# Table of mean nearest-neighbour distance, density, phonon-limited resistivity at 300 K and c-axis product of resistivity and mean free path for crystals that contain antimony

For 10 crystals that contain antimony we calculated the mean nearest-neighbour distance, density, phonon-limited resistivity at 300 K and c-axis product of resistivity and mean free path with PBEsol, using the unnamed plane-wave code, and the results are collected in the following table.

| crystal | mean nearest-neighbour distance (Å) | density (g/cm³) | resistivity from phonons at 300 K (μΩ cm) | c-axis product of resistivity and mean free path (×10⁻¹⁶ Ω m²) |
|---|---|---|---|---|
| Zr2GaSb3 (P-4m2) | 2.8899 | 7.81 | 27 | 94.206 |
| Lu3Sb2S (P-3m1) | 2.8565 | 9.21 | 34 | 46.348 |
| La3Sb2S (P-3m1) | 3.0911 | 6.31 | 44 | 45.349 |
| TaSiSb (P4/nmm) | 2.6854 | 10.24 | 28 | 40.466 |
| ScHfSb (P4/nmm) | 2.9191 | 8.63 | 39 | 39.852 |
| In2Ni2SnSb (P-4m2) | 2.6615 | 8.29 | 14 | 19.078 |
| InPd2Sb (P-6m2) | 2.7190 | 9.43 | 15 | 18.783 |
| InCuAuSb (P3m1) | 2.6652 | 10.18 | 10 | 15.028 |
| InCu2Sb (P-6m2) | 2.5802 | 8.26 | 7 | 14.548 |
| InAu2SnSb (P3m1) | 2.7996 | 10.43 | 24 | 9.928 |

Crystals with a larger c-axis product of resistivity and mean free path mostly have a higher phonon-limited resistivity at 300 K as well. The tendency does not hold everywhere. Compare Zr2GaSb3 and ScHfSb: the c-axis product of resistivity and mean free path is 94.206 ×10⁻¹⁶ Ω m² for Zr2GaSb3 and 39.852 ×10⁻¹⁶ Ω m² for ScHfSb, while the phonon-limited resistivity at 300 K is 27 μΩ cm for Zr2GaSb3 and 39 μΩ cm for ScHfSb, so the phonon-limited resistivity at 300 K of Zr2GaSb3 is lower. Averaged over the 5 crystals that contain indium, the c-axis product of resistivity and mean free path is 15.473 ×10⁻¹⁶ Ω m². For the rest it is 53.244 ×10⁻¹⁶ Ω m².